Calculations with PBE in VASP gave the density and volume per atom for 9 crystals that contain gold, which are tabulated below. Calculations with PBE generally overestimate volumes slightly, which leads to slightly low densities.

| crystal | density (g/cm³) | volume per atom (Å³) |
|---|---|---|
| Na4Au (Im-3m) | 2.84 | 33.74 |
| CaAuRu2 (Cmcm) | 9.48 | 19.23 |
| TaAu3P (P6_3/mmc) | 14.36 | 18.57 |
| Be2Au2Ru (I4/mmm) | 12.50 | 13.63 |
| AuRuCl4 (Cmmm) | 4.69 | 25.98 |
| AuBiCl4 (F-43m) | 6.50 | 23.31 |
| Au3SbS3 (Pm-3m) | 8.76 | 21.90 |
| LaAu (rock salt) | 9.13 | 30.55 |
| InAu2 (fluorite) | 12.39 | 22.72 |

The volume per atom ranged from 13.63 Å³ for Be2Au2Ru to 33.74 Å³ for Na4Au. The data showed a general tendency for the volume per atom to be smaller where the density was higher. One deviation concerned LaAu and AuBiCl4. Although LaAu had the higher density, with 9.13 g/cm³ against 6.50 g/cm³, its volume per atom (30.55 Å³) was larger than that of AuBiCl4 (23.31 Å³). The higher density of LaAu compared with AuBiCl4, despite its larger volume per atom, followed from its greater mean atomic mass, 167.9 u against 91.3 u. Density equals mean atomic mass over volume per atom, so the heavier atoms more than offset the larger volume. For the 3 crystals that contain ruthenium, the mean volume per atom came to 19.61 Å³. For the remaining crystals it came to 25.13 Å³.